Crystals of three elements, with net spin moment per atom and formation energy

The table lists net spin moment per atom and formation energy for 8 crystals of three elements. All values were calculated with PBE+U in VASP.

| crystal | structure | net moment per atom (μB) | formation energy (eV/atom) |
|---|---|---|---|
| Ca3Fe2O5 | Immm | 0.0 | −2.53 |
| V3FeO7 | R-3 | 0.1 | −2.22 |
| FeCu2F6 | P4_2/mnm | 0.7 | −2.08 |
| Cr2PbO4 | Ama2 | 0.9 | −1.74 |
| Gd3NbSb5 | P6_3/mcm | 0.8 | −0.76 |
| GdIn7Ni2 | I4/mmm | 0.0 | −0.26 |
| GdCr4Si2 | P4_2/mnm | 1.0 | −0.17 |
| Na16Eu6C | Im-3m | 1.9 | 0.05 |

A higher formation energy mostly goes with a larger net spin moment per atom here. Compare GdIn7Ni2 (formation energy −0.26 eV/atom, net spin moment per atom 0.0 μB) with FeCu2F6 (formation energy −2.08 eV/atom, net spin moment per atom 0.7 μB). GdIn7Ni2 has the higher formation energy, yet the smaller net spin moment per atom.